Calculated surface energy and mean nearest-neighbour distance of films that contain selenium

The surface energy and mean nearest-neighbour distance shown here for 8 films that contain selenium come from PET-OMat-S+D3(BJ) calculations run in UPET 0.3.1.

| crystal | crystal structure | film | surface energy (J/m²) | mean nearest-neighbour distance (Å) |
|---|---|---|---|---|
| Hg3Te2Se(100) | I-4m2 | 4.5 Å | 0.24 | 2.70 |
| BiSbSe3(010) | Cc | 14.9 Å | 0.35 | 2.70 |
| InAgSe2(110) | I-42d | 6.4 Å | 0.46 | 2.57 |
| Cd4TeSeS2(010) | Cm | 8.6 Å | 0.39 | 2.56 |
| MgCdSe2(11-20) | P3m1 | 8.6 Å | 0.49 | 2.56 |
| ZnHg2SeS2(11-20) | P3m1 | 10.4 Å | 0.32 | 2.45 |
| Mg2Zn3SnSe3S3(10-10) | P31m | 6.0 Å | 0.49 | 2.40 |
| Zn2SeS(11-20) | R3m | 5.9 Å | 0.62 | 2.32 |

In most cases, the crystals with a higher surface energy show a smaller mean nearest-neighbour distance. InAgSe2(110) doesn't follow this tendency: its surface energy is higher than that of ZnHg2SeS2(11-20) (0.46 J/m² against 0.32 J/m²), yet its mean nearest-neighbour distance is larger (2.57 Å against 2.45 Å). The surface energy ranges from 0.24 J/m² for Hg3Te2Se(100) up to 0.62 J/m² for Zn2SeS(11-20).